**Crystals of two elements, calculated bulk modulus and volume per atom**

Calculated bulk modulus and volume per atom of 13 crystals of two elements (r2SCAN, VASP). Mean atomic masses follow from the formulas, not from the calculations.

| crystal | structure | mean atomic mass (u) | bulk modulus (GPa) | volume per atom (Å³) |
|---|---|---|---|---|
| ZrS | rock salt | 61.64 | 140.8 | 17.82 |
| NbAg3 | Fm-3m | 104.13 | 140.0 | 17.27 |
| BP | wurtzite | 20.89 | 170.5 | 11.64 |
| VRu | CsCl type | 76.01 | 274.4 | 13.36 |
| WO3 | P6/mmm | 57.96 | 193.6 | 15.07 |
| AlPt | P2_13 | 111.03 | 205.9 | 14.51 |
| BaB6 | Pm-3m | 28.88 | 149.6 | 11.11 |
| YAl2 | cubic Laves | 47.62 | 85.7 | 20.16 |
| Mg3P | Cu3Au type | 25.97 | 53.8 | 18.62 |
| ScTi | Pmma | 46.41 | 77.0 | 20.68 |
| YIr | CsCl type | 140.56 | 140.0 | 19.96 |
| FeRh | CsCl type | 79.38 | 217.2 | 13.40 |
| PdGe | Pnma | 89.53 | 139.8 | 16.15 |

The bulk modulus is highest for VRu (274.4 GPa) and lowest for Mg3P (53.8 GPa). As the volume per atom rises, the bulk modulus mostly falls. The trend does not hold for AlPt and BaB6. AlPt has the larger volume per atom, 14.51 Å³ against 11.11 Å³, but its bulk modulus is higher, 205.9 GPa against 149.6 GPa.